## Crystals that contain zinc: minimum direct gaps

Calculations with LDA in FLEUR provided the minimum direct gaps for the 8 crystals that contain zinc in the following table. Before these calculations, all structures had been relaxed with PBEsol. The column of mean atomic mass derives from the chemical formula rather than from the calculations.

```
crystal,structure,mean atomic mass (u),minimum direct gap (eV)
ZnSe,P6_3mc,72.18,1.116
Ba2ZnWO6,Fm-3m,61.99,3.082
Zn2TeS,P3m1,72.60,0.154
SrZn2As2,P-3m1,73.64,0.214
Zn3TeSe2,I-4m2,80.28,0.858
ZnO,rock salt,40.69,2.316
ZnSe,zinc blende,72.18,1.096
ZnCdTe2,P3m1,108.25,0.607
```

There is a tendency for the minimum direct gap to be smaller where the mean atomic mass is higher. This does not hold for Zn3TeSe2 and Zn2TeS. The mean atomic mass of Zn3TeSe2 is higher (80.28 u against 72.60 u), while its minimum direct gap is larger (0.858 eV against 0.154 eV).

A mean minimum direct gap of 0.540 eV holds for the 3 crystals that contain tellurium, against 1.565 eV for all others. At 3.082 eV, the minimum direct gap of Ba2ZnWO6 is the largest in the table, while Zn2TeS has the smallest, 0.154 eV.